We ran r2SCAN calculations in GPAW on 7 crystals of space group Cm that contain oxygen, and what you see in the table are the resulting formation energy and band gap.

<table>
<tr><th>crystal</th><th>formation energy (eV/atom)</th><th>band gap (eV)</th></tr>
<tr><td>Zr3Hf4TiO4</td><td>-1.883</td><td>0.00</td></tr>
<tr><td>ZnSiO3</td><td>-2.141</td><td>1.40</td></tr>
<tr><td>ZrTi2Pb3O9</td><td>-2.586</td><td>2.53</td></tr>
<tr><td>MgVAsO6</td><td>-2.110</td><td>2.54</td></tr>
<tr><td>Hf2GeSnO8</td><td>-2.674</td><td>3.17</td></tr>
<tr><td>MgZnSi2GeO8</td><td>-2.394</td><td>3.18</td></tr>
<tr><td>BaZr2PbO6</td><td>-3.150</td><td>3.94</td></tr>
</table>

For formation energy, the two ends are Zr3Hf4TiO4 at -1.883 eV/atom and BaZr2PbO6 at -3.150 eV/atom. If you sort by formation energy, the band gap mostly goes down, so a higher formation energy tends to come with a smaller band gap. If you compare MgVAsO6 with ZnSiO3, it goes against the trend. MgVAsO6 has the higher formation energy (-2.110 eV/atom against -2.141 eV/atom), and still its band gap (2.54 eV) is larger than that of ZnSiO3 (1.40 eV).